Computed maximum gap near the Fermi level and maximum atomic spin moment of point defects in crystals that contain oxygen

For 9 point defects in crystals that contain oxygen, the following table gives the maximum gap near the Fermi level and maximum atomic spin moment. These values come from calculations with HSE06, carried out in VASP. Before these calculations, the crystal structures had been relaxed with a different method, namely PBE.

```
crystal,crystal structure,defect,max. gap near the Fermi level (eV),max. spin moment of an atom (μB)
HfO2,P4_2/nmc,"La-doped, +0.75% biaxial strain in the (001) plane, cell of 24 atoms",5.793,0.1
Hf3GeO8,P-43m,"F interstitial, cell of 25 atoms",5.367,0.1
MgAlGaO4,Imma,"Ga vacancy, cell of 27 atoms",3.433,0.4
LaYO3,P3m1,"25% Ti, −1.2% biaxial strain in the (0001) plane",3.248,0.5
Tl3AsO4,P6_3,"Si-doped, cell of 32 atoms",3.063,0.1
La2O3,P-3m1,"Cu interstitial, +2% biaxial strain in the (0001) plane, cell of 31 atoms",2.784,0.2
TiSiO4,C2,"25% N, +0.5% biaxial strain in the (110) plane",1.984,0.6
MgZnO2,Pm,12.5% N,1.328,0.6
Cu2O,Pn-3m,"Mn-doped, cell of 48 atoms",1.212,4.2
```

A general trend links the two properties, in that a larger maximum atomic spin moment usually comes with a smaller maximum gap near the Fermi level. Compare the Ga vacancy in MgAlGaO4 with Si-doped Tl3AsO4: the Ga vacancy in MgAlGaO4 has the larger maximum atomic spin moment, 0.4 μB against 0.1 μB, while its maximum gap near the Fermi level of 3.433 eV is larger than the 3.063 eV of Si-doped Tl3AsO4.